**Calculated elastic constant C11 and maximum zone-centre phonon frequency without LO shift for crystals of space group P4/mmm that contain ruthenium**

Listed are 16 crystals of space group P4/mmm that contain ruthenium with their elastic constant C11 and maximum zone-centre phonon frequency without LO shift, as calculated in VASP 6.6.1 with PBEsol. Mean atomic masses were taken from the formulas and were not a result of the calculations.

```
crystal     mean atomic mass (u)  C11 (GPa)  max. phonon at Γ, no LO shift (cm⁻¹)
Al2CoRu                    53.49        321                                 387.3
Ti3AlRu2                   62.12        317                                 354.4
NiRu2Si2Ge                 64.94        370                                 413.6
TiAlRu2                    69.25        395                                 366.9
Ti3Ru2Mo                   73.62        363                                 348.2
Ga2CoRu                    74.86        306                                 241.5
Ru2SiGe                    75.71        480                                 404.2
HfRuN2                     76.89        439                                 481.7
NbCo2Ru                    77.96        389                                 240.4
TiNbRu6                    93.40        408                                 236.6
Ti2TaRu3                   96.65        395                                 313.6
NbRu2Mo                    97.75        332                                 209.6
AgRu3                     102.77        455                                 207.7
TiRu6W                    104.77        441                                 235.0
TaCoRu2                   110.51        408                                 224.2
CoRu2W                    111.23        486                                 215.7
```

In elastic constant C11, the table spanned 306 GPa (Ga2CoRu) to 486 GPa (CoRu2W). Where the elastic constant C11 was higher, the mean atomic mass was mostly higher too. Ru2SiGe and NbRu2Mo did not fit the tendency. Ru2SiGe had the higher elastic constant C11, 480 GPa against 332 GPa, and still the lower mean atomic mass, 75.71 u against 97.75 u. Another exception was found for NiRu2Si2Ge and Ga2CoRu. The elastic constant C11 of NiRu2Si2Ge was higher (370 GPa against 306 GPa for Ga2CoRu), but its mean atomic mass of 64.94 u was lower than the 74.86 u of Ga2CoRu. The 3 crystals that contain aluminium had a mean elastic constant C11 of 344 GPa, the others one of 406 GPa. With an elastic constant C11 of 439 GPa, HfRuN2 was close to TiRu6W at 441 GPa. In mean atomic mass, however, the two stood apart, at 76.89 u and 104.77 u.